Results for crystals that contain tin: minimum direct gap and effective electron mass

Below are 15 crystals that contain tin with their minimum direct gap and effective electron mass, as calculated in VASP with LDA. These calculations start from structures that had already been relaxed with PBE+D3(BJ). The mean atomic mass is not a calculated result. It follows directly from the formula.

```
crystal     structure  mean atomic mass (u)  minimum direct gap (eV)  electron mass (mₑ)
SnSb2O6            R3                    51                      1.9                 1.3
SrCa2SnF8        P4mm                    37                      3.7                 1.3
PtSnS4           C2/m                    74                      1.1                 0.9
HfSn2Se2S4         Cm                    78                      0.8                 0.8
Ca2CdSnF8        P4mm                    39                      3.1                 0.8
ZrHfSn2S8          Pm                    64                      1.0                 0.7
ZrSn3S8          P2/m                    59                      0.8                 0.5
PtSnS4           P2/m                    74                      1.0                 0.4
Ca2CdSnCl8       P4mm                    50                      2.2                 0.4
PtSn2S6         P-3m1                    69                      1.4                 0.4
PtSn2SeS5        P3m1                    75                      1.2                 0.4
Sn3Se2S4          P-1                    71                      1.0                 0.3
Sn3Se2S4        P-3m1                    71                      1.0                 0.3
Sn3Se2S4         P3m1                    71                      1.0                 0.3
MgSn3O4          I4mm                    56                      1.8                 0.3
```

If we split the table, the 3 crystals that contain calcium average 3.0 eV in minimum direct gap, and the remaining ones 1.2 eV. On the whole, the mean atomic mass and the minimum direct gap move in opposite directions: a higher mean atomic mass tends to come with a smaller minimum direct gap. The trend breaks for PtSn2SeS5 and ZrSn3S8. PtSn2SeS5 has a mean atomic mass of 75 u and ZrSn3S8 one of 59 u, yet the minimum direct gap is 1.2 eV for PtSn2SeS5 and 0.8 eV for ZrSn3S8, so larger for PtSn2SeS5. Whether all of these crystals can be made is not something these calculations show, and a few of them exist only on paper.